# Calculated electron affinity, surface energy, mean nearest-neighbour distance and minimum direct gap across films with (10-11) faces

We run VASP 6.6.1 with r2SCAN on 13 films with (10-11) faces and report their calculated electron affinity, surface energy, mean nearest-neighbour distance and minimum direct gap in the table.

```
crystal	crystal structure	film	electron affinity (eV)	surface energy (J/m²)	mean nearest-neighbour distance (Å)	minimum direct gap (eV)
Rb2CO3(10-11)	P6_3/mcm	6.1 Å	0.38	0.275	1.774	3.000
La2O3(10-11)	P-3m1	11.8 Å	0.85	1.319	2.290	1.496
La2SO2(10-11)	P-3m1	12.4 Å	1.74	0.630	2.496	3.344
MgAl2C2(10-11)	P-3m1	5.2 Å	2.12	1.608	2.059	1.810
BaCd2P2(10-11)	P-3m1	6.9 Å	2.20	0.416	2.725	1.491
BeF2(10-11)	P6_222	10.0 Å	2.29	0.702	1.501	7.061
LuInO3(10-11)	R-3	9.2 Å	3.09	1.945	2.103	2.313
CdTiO3(10-11)	R-3	17.4 Å	3.22	1.204	1.937	3.262
GaSiO3(10-11)	P-31m	10.1 Å	3.45	1.253	1.761	3.815
CaZn2P2(10-11)	P-3m1	6.1 Å	3.82	1.044	2.426	1.222
CaMg2Sb2(10-11)	P-3m1	14.2 Å	3.94	0.826	2.877	1.332
TiO2(10-11)	P6_222	7.8 Å	4.40	0.306	1.812	3.972
B(10-11)	R-3m	4.0 Å	5.09	2.383	1.680	0.224
```

Sorting by the electron affinity leaves the surface energy without any clear pattern. The electron affinity reaches its maximum for B(10-11) (5.09 eV) and its minimum for Rb2CO3(10-11) (0.38 eV).